### A comparison of heat capacity at 300 K, density and Poisson's ratio for crystals of space group P3m1 that contain carbon

The table below lists the heat capacity at 300 K, density and Poisson's ratio of 7 crystals of space group P3m1 that contain carbon, all of which were calculated with PET-OMAD-S in UPET.

```
crystal   isobaric heat capacity at 300 K (J/(K·mol of atoms))  density (g/cm³)  Poisson's ratio
CsRbPdC2                                                    22            4.284           0.3122
Si7C                                                        19            2.484           0.2618
Si5C                                                        19            2.556           0.2642
TaSiC2                                                      17            7.917           0.3081
TiSiC2                                                      16            3.579           0.3082
WSi3C4                                                      15            6.006           0.2837
TiSi3C4                                                     15            3.403           0.2623
```

- At 0.3122, the Poisson's ratio of CsRbPdC2 is the highest in the table, whereas Si7C has the lowest Poisson's ratio, with 0.2618.
- The Poisson's ratio and the density appear to be linked, since a higher Poisson's ratio generally comes with a higher density in this set.
- CsRbPdC2 does not follow this trend, however: its Poisson's ratio is higher than that of TaSiC2 (0.3122 against 0.3081), yet its density, 4.284 g/cm³, is lower than the 7.917 g/cm³ of TaSiC2.
- With a Poisson's ratio of 0.3081, TaSiC2 is very close to TiSiC2 at 0.3082, yet the density of TaSiC2 is 7.917 g/cm³ compared with 3.579 g/cm³ for TiSiC2.